**Minimum direct gap, mean nearest-neighbour distance and lattice parameter c of crystals of space group Amm2 that contain arsenic**

Here are minimum direct gap, mean nearest-neighbour distance and lattice parameter c for 6 crystals of space group Amm2 that contain arsenic. Every value was calculated with r2SCAN+D3(BJ), using VASP.

| crystal | minimum direct gap (eV) | mean nearest-neighbour distance (Å) | c (Å) |
|---|---|---|---|
| Al3InSb2As2 | 0.696 | 2.5505 | 12.0032 |
| Al3GaSb2As2 | 0.832 | 2.5209 | 11.7980 |
| Al3BSb2As2 | 0.208 | 2.3684 | 11.4693 |
| InBAsN | 1.284 | 1.7247 | 10.5211 |
| GaBAsN | 1.971 | 1.6739 | 9.9481 |
| AlBAsN | 2.719 | 1.6639 | 9.8596 |

Sorted by mean nearest-neighbour distance, the crystals come out in exactly the same order as sorted by lattice parameter c, without exception. If you take the 3 crystals that contain antimony, their lattice parameter c averages 11.7568 Å, while the rest come to 10.1096 Å. These results say nothing about whether all the crystals can be made, and some of them exist only on paper.